Results for crystals of space group Cmc2_1: minimum direct gaps

Calculated minimum direct gaps (method revPBE, code SIESTA 5.4.2) are tabulated for 6 crystals of space group Cmc2_1. All calculations start from structures previously relaxed with PBEsol. Unlike the other columns, the mean atomic mass does not come from the calculations but from the formula.

| crystal | minimum direct gap (eV) | mean atomic mass (u) |
|---|---|---|
| Ba2CdAs2 | 0.640 | 107.4 |
| Si2As2O | 1.343 | 44.4 |
| Si2N2O | 5.409 | 20.0 |
| Si2P2O | 1.606 | 26.8 |
| Ba2CaAs2 | 1.067 | 92.9 |
| AlGa2P3 | 1.785 | 43.2 |

Minimum direct gap and mean atomic mass mostly move in opposite directions in this set. AlGa2P3 has a larger minimum direct gap than Si2P2O, 1.785 eV against 1.606 eV, but a higher mean atomic mass, 43.2 u against 26.8 u. This runs against the trend. The mean minimum direct gap is 1.017 eV for the 3 crystals that contain arsenic and 2.933 eV for all others.